# Crystals that contain oxygen: mean nearest-neighbour distance, bulk modulus and Debye temperature

The table lists the mean nearest-neighbour distance, bulk modulus and Debye temperature of 16 crystals that contain oxygen. All values were calculated with MACE-MPA-0 in MACE 0.3.16.

| crystal | structure | mean nearest-neighbour distance (Å) | bulk modulus (GPa) | elastic Debye temperature (K) |
|---|---|---|---|---|
| TaBO4 | I4_1/amd | 1.575 | 262.21 | 704 |
| CrGaO3 | R3c | 1.951 | 204.96 | 606 |
| Zr5C2O3 | R-3m | 2.298 | 224.03 | 504 |
| BaSrZrSnO6 | P4/nmm | 2.253 | 141.97 | 504 |
| Hf2Ti4SiGeO16 | I222 | 1.905 | 175.86 | 487 |
| CuScO2 | R-3m | 1.915 | 137.77 | 440 |
| HfTi2SnO8 | P2 | 1.966 | 165.28 | 424 |
| MgZnO2 | Cmmm | 1.968 | 104.37 | 389 |
| ZnOsO4 | P2/c | 1.912 | 117.23 | 350 |
| LaYCu2O4 | P2/m | 1.957 | 109.57 | 344 |
| Ba3Zn3AsPTeO14 | P3 | 1.898 | 75.21 | 334 |
| Zn3Cu2O5 | R3m | 1.986 | 126.98 | 316 |
| Zr4Te3SO4 | R3 | 2.344 | 120.45 | 284 |
| Hf2TeSO2 | P2_1 | 2.285 | 114.48 | 263 |
| In2PbO4 | Cc | 2.103 | 33.16 | 190 |
| In3Ag5O4 | C2/m | 2.161 | 32.46 | 124 |

The Debye temperature of TaBO4 is the highest in this set, at 704 K. At the other end, In3Ag5O4 has a Debye temperature of 124 K. In this table, bulk modulus and Debye temperature mostly rise together. A few crystals may depart from this. Compare Zn3Cu2O5 with MgZnO2. The bulk modulus is 126.98 GPa for Zn3Cu2O5 and 104.37 GPa for MgZnO2. The Debye temperature, however, is 316 K for Zn3Cu2O5 and 389 K for MgZnO2, so that of Zn3Cu2O5 is lower.